## A table of selenium vacancies with their outward shift of the neighbours, defect formation energy, maximum shift of a host atom and gap between filled and empty levels

The table covers 8 selenium vacancies. Its columns give the outward shift of the neighbours, defect formation energy, maximum shift of a host atom and gap between filled and empty levels, computed with PBEsol in VASP.

```
crystal      crystal structure                                             defect  mean outward shift of neighbours (Å)  defect formation energy (eV)  max. shift of a host atom (Å)  gap between filled and empty levels (eV)
Cu3PSe4                 Pmn2_1         Se vacancy (site 3 of 3), cell of 31 atoms                                 0.428                         1.556                           0.76                                      0.13
YHSe                     P-6m2                       Se vacancy, cell of 23 atoms                                -0.041                         4.198                           0.10                                      0.60
BiSb3Te2Se4                  –  Se vacancy (site 3 of 4), sheet, cell of 19 atoms                                -0.058                         1.308                           0.14                                      0.42
CdHgTeSe                  Pmm2                       Se vacancy, cell of 31 atoms                                -0.079                         2.092                           0.87                                      0.58
Zn2Cd2SeS3                P3m1                       Se vacancy, cell of 31 atoms                                -0.234                         3.652                           0.73                                      1.32
Zn3SeS2                    R3m                       Se vacancy, cell of 23 atoms                                -0.237                         3.345                           0.47                                      1.28
Mg5ZnCdSe7                Imm2         Se vacancy (site 2 of 7), cell of 27 atoms                                -0.271                         2.630                           1.12                                      0.81
Al2TeSe                      –                Se vacancy, sheet, cell of 35 atoms                                -0.285                         3.598                           0.33                                      0.91
```

Compare the outward shift of the neighbours with the gap between filled and empty levels. In most cases the crystal whose outward shift of the neighbours is larger has the smaller gap between filled and empty levels. The Se vacancy in Zn2Cd2SeS3 is an exception. Its outward shift of the neighbours is larger than that of the Se vacancy in Mg5ZnCdSe7 (-0.234 Å against -0.271 Å). Yet its gap between filled and empty levels is larger: 1.32 eV against 0.81 eV. Take the averages. The 3 crystals that contain zinc come to 1.14 eV in gap between filled and empty levels, and the rest to 0.53 eV.